**Table of minimum direct gaps for crystals that contain aluminium**

The table lists the minimum direct gaps of 7 crystals that contain aluminium, calculated with PBE in FLEUR MaX-R8.1. The mean atomic mass is derived from the composition and does not depend on the calculations.

```
crystal	structure	minimum direct gap (eV)	mean atomic mass (u)
Al3InAs4	P-43m	1.1	62
AlGaIn2N4	P3m1	0.6	48
AlSbO3	cubic perovskite	1.2	39
YSc2AlN4	C2/m	1.2	33
ScAlGa2O6	R3	3.9	31
MgZrAl2O6	R32	3.7	27
LiAlO2	P6_3/mmc	3.9	16
```

- The minimum direct gap and the mean atomic mass tend to run in opposite directions: a larger minimum direct gap usually comes with a lower mean atomic mass.
- Al3InAs4 and AlGaIn2N4 run against this tendency. The minimum direct gap is 1.1 eV for Al3InAs4 and 0.6 eV for AlGaIn2N4, but the mean atomic mass of Al3InAs4, 62 u, is higher than that of AlGaIn2N4, 48 u.
- Averaged over the 4 crystals that contain oxygen, the minimum direct gap is 3.2 eV, compared with 1.0 eV for the rest.